## Calculated values of mean nearest-neighbour distance, formation energy and density for crystals of space group P3m1

This brief records the mean nearest-neighbour distance, formation energy and density calculated for 13 crystals of space group P3m1. All values came from SevenNet-l3i5 calculations run in SevenNet 0.13.0.

```
crystal     mean nearest-neighbour distance (Å)  formation energy (eV/atom)  density (g/cm³)
Ge5Sn3                                     2.61                       0.048             5.31
CrW7N8                                     2.13                      -0.301            14.99
Si3SnO8                                    1.64                      -2.334             2.32
Ti3CO8                                     1.63                      -2.431             1.95
GaIn3N4                                    2.10                      -0.042             6.50
NiCuSeS                                    2.26                      -0.189             5.53
Si3Sn5                                     2.65                       0.171             4.75
TiMo3CN3                                   2.17                      -0.617             7.89
ScCuS2                                     2.35                      -1.293             3.91
Co2Ni2GeSn                                 2.43                      -0.124             9.19
Ti2Nb3CrN6                                 2.13                      -1.092             6.97
Mg3Zn5O8                                   2.00                      -1.890             4.44
SrZn2CO                                    2.20                      -0.472             5.49
```

Of all entries, Si3Sn5 gave the largest mean nearest-neighbour distance (2.65 Å) and Ti3CO8 the smallest (1.63 Å). The formation energy mostly rose with the mean nearest-neighbour distance across the table. ScCuS2 and GaIn3N4 went against this tendency. ScCuS2 had the larger mean nearest-neighbour distance (2.35 Å against 2.10 Å), yet its formation energy (-1.293 eV/atom) was lower than that of GaIn3N4 (-0.042 eV/atom). With an almost equal mean nearest-neighbour distance, at 2.10 Å and 2.13 Å, GaIn3N4 and Ti2Nb3CrN6 still differed in the formation energy, at -0.042 eV/atom and -1.092 eV/atom.